**Calculated density and lattice parameter a of crystals of space group P3m1 that contain phosphorus**

I've put the density and lattice parameter a of 16 crystals of space group P3m1 that contain phosphorus into the table below. The figures come from PBE+D3(BJ) calculations run in CP2K 2026.2. The mean atomic masses come straight from the chemical formulae rather than from the calculations.

```
crystal     density (g/cm³)  mean atomic mass (u)   a (Å)
GaAlP2                 3.24                 39.66  3.8473
GaIn2AsP2              4.85                 72.71  4.1294
Al2Ga2SbP3             3.79                 51.01  3.9631
In2AsP                 5.10                 83.88  4.2576
AlGa2P2N               3.90                 40.40  3.6563
In3AsP2                4.98                 80.22  4.2279
Al2InBP4               3.28                 37.94  3.7439
Ga6PN5                 5.58                 43.28  3.2997
AlIn2P3                4.07                 58.26  4.0629
Al2GaP3                2.95                 36.10  3.8589
In3AsPN                5.52                 77.39  4.0145
In6PN5                 6.30                 65.83  3.6490
AlGa3P2N2              4.38                 40.76  3.4930
AlInAsP                4.23                 61.92  4.0857
Al6PN5                 3.12                 21.91  3.1987
AlInSbP                4.46                 73.63  4.2578
```

Broadly, the higher the mean atomic mass, the larger the lattice parameter a, though the rule is not strict. Ga6PN5 has a higher mean atomic mass than Al2GaP3 (43.28 u against 36.10 u), but its lattice parameter a, 3.2997 Å, is smaller than that of Al2GaP3, 3.8589 Å. Likewise, In6PN5 has a mean atomic mass of 65.83 u and GaAlP2 one of 39.66 u, so the mean atomic mass of In6PN5 is higher. Even so, the lattice parameter a of In6PN5 (3.6490 Å) is smaller than that of GaAlP2 (3.8473 Å). Split the table into the 6 crystals that contain nitrogen and the rest, and the mean lattice parameter a is 3.5519 Å in the first group and 4.0434 Å in the second.